For 7 crystals of space group P3m1 that contain bromine, we calculated band gap, density and lattice parameter a with rVV10, using VASP. The results are given in the following table.

| crystal | band gap (eV) | density (g/cm³) | a (Å) |
|---|---|---|---|
| Pb3I5Br | 1.952 | 5.87 | 4.59 |
| Ge3I5Br | 1.637 | 4.82 | 4.26 |
| TiPBr | 1.214 | 3.91 | 3.58 |
| SnPBr | 0.315 | 4.60 | 3.98 |
| Mn2PBr | 0.000 | 4.09 | 3.93 |
| Cd2FeBr5Cl | 0.000 | 4.84 | 3.93 |
| Mg2FeBr5Cl | 0.000 | 3.90 | 3.80 |

The largest lattice parameter a in the table belongs to Pb3I5Br, at 4.59 Å, and the smallest to TiPBr, at 3.58 Å. There is a general tendency for the density to be higher in crystals whose lattice parameter a is larger. Against this trend, SnPBr has a larger lattice parameter a than Cd2FeBr5Cl (3.98 Å versus 3.93 Å), and still the density of SnPBr is lower: 4.60 g/cm³ against 4.84 g/cm³. Among the entries, 3 contain phosphorus. Their mean lattice parameter a is 3.83 Å, compared with 4.14 Å for the rest.